**Table of bulk modulus and band gap for crystals of the CsCl type**

Table lists 6 crystals of the CsCl type with bulk modulus and band gap, calculated with PBE+D3(BJ) in VASP 6.6.1.

| crystal | bulk modulus (GPa) | band gap (eV) |
|---|---|---|
| InTe | 43.89 | 0.000 |
| CsH | 13.68 | 2.688 |
| CsI | 12.03 | 3.878 |
| CsBr | 14.68 | 4.458 |
| CsCl | 17.08 | 5.225 |
| CsF | 27.34 | 6.090 |

Checked band gap against bulk modulus: no clear connection in these data. InTe has the highest bulk modulus in the table, 43.89 GPa. CsI has the lowest, 12.03 GPa.

Calculated with PBE+D3(BJ), band gaps tend to come out smaller than in measurement.